Below are the volume per atom and band gap of 6 crystals that contain oxygen. All values were calculated with PBEsol in the unnamed code.

```json
[
  {"crystal": "Bi4PIO4 (C2/m)", "volume per atom (Å³)": 19.285, "band gap (eV)": 0.258},
  {"crystal": "Y2O3 (R3m)", "volume per atom (Å³)": 14.884, "band gap (eV)": 3.033},
  {"crystal": "Zr3HfO8 (Pmmm)", "volume per atom (Å³)": 10.790, "band gap (eV)": 3.328},
  {"crystal": "LaBiTe2O (P4/nmm)", "volume per atom (Å³)": 28.432, "band gap (eV)": 0.509},
  {"crystal": "Sr2FeTeO6 (I4/m)", "volume per atom (Å³)": 12.661, "band gap (eV)": 0.000},
  {"crystal": "TiW2MoO8 (Cm)", "volume per atom (Å³)": 10.829, "band gap (eV)": 0.000}
]
```

For these crystals, knowing the volume per atom says little about the band gap. Although Zr3HfO8 and TiW2MoO8 are close in volume per atom (10.790 Å³ against 10.829 Å³), their band gaps are clearly apart: 3.328 eV for Zr3HfO8 and 0.000 eV for TiW2MoO8.